For 8 crystals that contain bromine, the density, formation energy and mean nearest-neighbour distance given below were obtained from SevenNet-l3i5 calculations performed in SevenNet.

| crystal | structure | density (g/cm³) | formation energy (eV/atom) | mean nearest-neighbour distance (Å) |
|---|---|---|---|---|
| ScV2BrN2 | P-6m2 | 5.1 | -0.8704 | 2.14 |
| Cu2PBr | R3m | 4.9 | 0.0244 | 2.31 |
| GaSnBr5 | Immm | 4.0 | -0.7436 | 2.64 |
| K2WBr3Cl3 | Fmm2 | 3.6 | -1.2706 | 2.71 |
| FeBrCl | P4/nmm | 4.3 | -0.1164 | 2.74 |
| CsAuBr3 | I4/mmm | 5.2 | -0.9892 | 2.80 |
| Ca6As2I2Br3Cl | P-4m2 | 3.5 | -1.7451 | 2.97 |
| Ca6As2I3Br3 | P-4m2 | 3.7 | -1.6610 | 3.00 |

- With 3.00 Å, Ca6As2I3Br3 shows the largest mean nearest-neighbour distance of the crystals listed, whereas ScV2BrN2 shows the smallest mean nearest-neighbour distance, 2.14 Å.
- Across the table, mean nearest-neighbour distance and formation energy tend to run in opposite directions: crystals with a larger mean nearest-neighbour distance mostly have a lower formation energy.
- Comparing FeBrCl with ScV2BrN2 gives a counterexample. The mean nearest-neighbour distance of FeBrCl (2.74 Å) exceeds that of ScV2BrN2 (2.14 Å), while the formation energy of FeBrCl (-0.1164 eV/atom) is higher than that of ScV2BrN2 (-0.8704 eV/atom).